**Change in volume per atom and distance to the site's neighbours of point defects in crystals that contain aluminium**

The values in this table are calculated change in volume per atom and distance to the site's neighbours for 15 point defects in crystals that contain aluminium, obtained with PET-OMat-S+D3(BJ) as implemented in UPET.

| crystal | crystal structure | defect | change in volume (%) | mean distance to neighbours (Å) |
|---|---|---|---|---|
| NaAlH2CO5 | Imma | N-doped, cell of 40 atoms | 0.541 | 1.30 |
| ScAlSe3 | P3m1 | Cd-doped, cell of 35 atoms | 1.456 | 2.63 |
| GaAlN2 | P3m1 | 8.33% Zn | 0.758 | 2.02 |
| AlB2N3 | P3m1 | 6.25% Si | 1.907 | 1.75 |
| Al2Ga2GeO8 | C2/m | Cl-doped, cell of 26 atoms | 3.585 | 2.45 |
| LuAlO3 | R3c | 12.5% Cd | 6.477 | 2.20 |
| AlSb | Pa-3 | Cd-doped, cell of 32 atoms | 0.656 | 2.80 |
| Al2SbAs | P3m1 | 16.7% Zn | −0.544 | 2.50 |
| YAlGaN3 | Cc | 25% Sn | 2.412 | 2.05 |
| AlN | wurtzite | Ir-doped, cell of 48 atoms | 0.757 | 2.06 |
| Mn4Al11 | P-1 | Ge-doped, cell of 30 atoms | −0.086 | 2.69 |
| ScAlN2 | Cm | Ti-doped, cell of 24 atoms | −1.257 | 1.94 |
| Al2O3 | R-3c | Cu-doped, cell of 40 atoms | 0.983 | 2.00 |
| Al2GaAs3 | Imm2 | 25% Si | 0.001 | 2.41 |
| TaAlO4 | Cmmm | W-doped, cell of 24 atoms | −0.160 | 2.00 |

At 6.477 %, the change in volume per atom of LuAlO3 with 12.5% Cd is the largest in the table. The smallest is that of Ti-doped ScAlN2, at −1.257 %. Within this table, the distance to the site's neighbours does not follow the change in volume per atom in any clear way. Averaged over the 5 crystals that contain oxygen, the change in volume per atom is 2.285 %. For the rest it is 0.606 %.